**Calculated density and maximum atomic spin moment for crystals of space group Pmmm**

This table holds the calculated density and maximum atomic spin moment of 10 crystals of space group Pmmm. The calculations were done in VASP 6.6.1 at the LDA level. The column with the mean atomic mass needs no calculation, since the formula alone determines it.

| crystal | density (g/cm³) | max. spin moment of an atom (μB) | mean atomic mass (u) |
|---|---|---|---|
| MnFe2Ni8Pt | 10.670 | 3.01 | 69 |
| MnFe2Ni8Pd | 9.592 | 3.00 | 62 |
| Fe2Ni2Pd3Ir | 12.307 | 2.84 | 93 |
| FeCoNi4Pt2 | 13.369 | 2.71 | 92 |
| Fe2PdPt | 13.286 | 2.70 | 103 |
| MnFeNiPt | 12.860 | 2.69 | 91 |
| MnFeCo3Ni3 | 9.569 | 2.51 | 58 |
| Co4Ni3Cu | 9.717 | 1.55 | 59 |
| LiCdCo4Au2 | 11.814 | 1.50 | 94 |
| Ni3Au | 13.150 | 0.54 | 93 |

The density is highest for FeCoNi4Pt2 (13.369 g/cm³) and lowest for MnFeCo3Ni3 (9.569 g/cm³). Crystals with a higher density mostly have a higher mean atomic mass as well.

An exception: FeCoNi4Pt2 has a density of 13.369 g/cm³ and LiCdCo4Au2 one of 11.814 g/cm³, so the density of FeCoNi4Pt2 is higher. Even so, the mean atomic mass of FeCoNi4Pt2 (92 u) is lower than that of LiCdCo4Au2 (94 u). The density of LiCdCo4Au2 is lower than that of FeCoNi4Pt2, despite its heavier atoms. Its atoms take up more room (13.16 Å³ against 11.48 Å³ per atom), and since density is mean atomic mass divided by volume per atom, this is what decides it.